Maximum atomic spin moment and gap between filled and empty levels of point defects in crystals that contain oxygen

We calculated maximum atomic spin moment and gap between filled and empty levels for 8 point defects in crystals that contain oxygen with PBE+D3, using Quantum ESPRESSO 7.5. The table gives the results. The crystal structures were relaxed beforehand with PBEsol.

```
crystal,crystal structure,defect,max. spin moment of an atom (μB),gap between filled and empty levels (eV)
Sn3PbO8,Cmmm,"Sn vacancy (site 1 of 2), cell of 23 atoms",0.6,0.000
MgZnAl4O8,F-43m,"Al vacancy, cell of 27 atoms",0.4,0.000
Si2N2O,Cmc2_1,"Cu interstitial, cell of 31 atoms",0.2,0.057
Al2O3,R-3,6.25% Ge,0.2,0.115
SiO2,P3_121,16.7% Sb,0.2,0.348
Al3NO3,R-3m,"N vacancy, cell of 55 atoms",0.1,0.357
SnO2,P4_2/mnm,"F interstitial, cell of 25 atoms",0.3,0.571
CaSO4,Cmcm,"S vacancy, cell of 35 atoms",1.3,1.491
```

In this set, the maximum atomic spin moment does not follow the gap between filled and empty levels in any clear way.